## Computed maximum atomic spin moment, band gap on the k-point mesh and lattice parameter a: crystals of space group P31c

The table lists the maximum atomic spin moment, band gap on the k-point mesh and lattice parameter a of 11 crystals of space group P31c, as calculated with PBE+U in VASP. A gap below 0.1 eV counts as zero.

```
crystal     max. spin moment of an atom (μB)  gap on the k-point mesh (eV)  a (Å)
KFeGeO4                                  4.2                           3.3  5.444
Li2V3ZnO8                                1.0                           1.8  5.903
CsNiSiO4                                 2.1                           1.6  5.492
V3MnAg2O8                                4.5                           1.5  6.020
Na2Mn3SbO8                               3.9                           1.4  6.247
Li2Mn3SbO8                               3.9                           1.1  6.013
NaVPdF6                                  1.9                           1.1  5.522
V3MnCu2O8                                4.6                           0.4  5.983
NiBi3O6                                  1.8                           0.0  7.822
CsVCuO4                                  0.6                           0.0  5.676
Mn3Cu2BiO8                               3.9                           0.0  6.144
```

The maximum atomic spin moment of V3MnCu2O8, 4.6 μB, is the largest value in the table. At the other end, 0.6 μB is obtained for CsVCuO4. When the band gap on the k-point mesh and the maximum atomic spin moment are compared across the table, no consistent relation is found. A mean maximum atomic spin moment of 4.2 μB is found for the 5 crystals that contain manganese, compared with 1.9 μB for the rest.